### Density and mean nearest-neighbour distance across a set of crystals that contain gallium

The table gives calculated values of the density and mean nearest-neighbour distance for 10 crystals that contain gallium. The calculations were done in the unnamed plane-wave code with r2SCAN+D3(BJ). The column with the mean atomic mass follows from the formula alone and is not a calculated result.

| crystal | density (g/cm³) | mean nearest-neighbour distance (Å) | mean atomic mass (u) |
|---|---|---|---|
| Ga2SeS (P-6m2) | 4.51 | 2.391 | 62.6 |
| AlGaO3 (Cm) | 4.88 | 1.817 | 28.9 |
| GaAuO2 (P4/mmm) | 9.51 | 2.063 | 74.7 |
| Ga2In2Sb3As (Cm) | 5.64 | 2.594 | 101.2 |
| AlGa2Au3Se3S3 (Cm) | 6.78 | 2.377 | 90.9 |
| Ga2In2Se3S (P3m1) | 5.06 | 2.524 | 79.8 |
| AlGaTe5 (Cm) | 5.40 | 2.661 | 105.0 |
| GaInO3 (R32) | 6.98 | 2.021 | 46.5 |
| AlGa2Ag3O6 (C2/m) | 7.04 | 1.973 | 48.8 |
| AlGaIn2N4 (I-4) | 6.15 | 1.964 | 47.8 |

As a rough trend, the mean nearest-neighbour distance is larger for crystals whose mean atomic mass is higher. An exception is GaAuO2: its mean atomic mass is higher than that of Ga2SeS (74.7 u against 62.6 u), yet its mean nearest-neighbour distance is smaller (2.063 Å against 2.391 Å). AlGaTe5 has the largest mean nearest-neighbour distance in the table (2.661 Å), while the smallest mean nearest-neighbour distance belongs to AlGaO3 (1.817 Å).